Point defects in crystals that contain zinc: calculated change in volume per atom and distance to the site's neighbours

We calculate the change in volume per atom and distance to the site's neighbours of 7 point defects in crystals that contain zinc with r2SCAN+D3(BJ)-ATM, using the unnamed code, and collect the results in the table below.

```
crystal      crystal structure                                                             defect  change in volume (%)  mean distance to neighbours (Å)
Ca3Zn2Cu2P4              P-3m1                                         Sb-doped, cell of 33 atoms                   2.7                             2.50
NaZnP                   P4/nmm  Ga-doped, +3% biaxial strain in the (001) plane, cell of 24 atoms                  −0.5                             2.49
Cu2ZnSnS4                  I-4                                         Au-doped, cell of 32 atoms                  −0.9                             2.42
Zn2Si2As3P                  C2                                         Ga-doped, cell of 48 atoms                   0.4                             2.40
Mg5ZnO6                   Amm2                                         Na-doped, cell of 48 atoms                   0.7                             2.20
MgZnO2                  Pmc2_1                                          Y-doped, cell of 32 atoms                   3.7                             2.15
ZnO                        R3m                                                              25% N                  −0.6                             1.96
```

Of all entries, Sb-doped Ca3Zn2Cu2P4 shows the largest distance to the site's neighbours (2.50 Å) and ZnO with 25% N the smallest (1.96 Å). In this table the distance to the site's neighbours does not follow the change in volume per atom in any clear way. Split the table into the 3 crystals that contain oxygen and the rest. The mean distance to the site's neighbours is 2.10 Å in the first group and 2.45 Å in the second.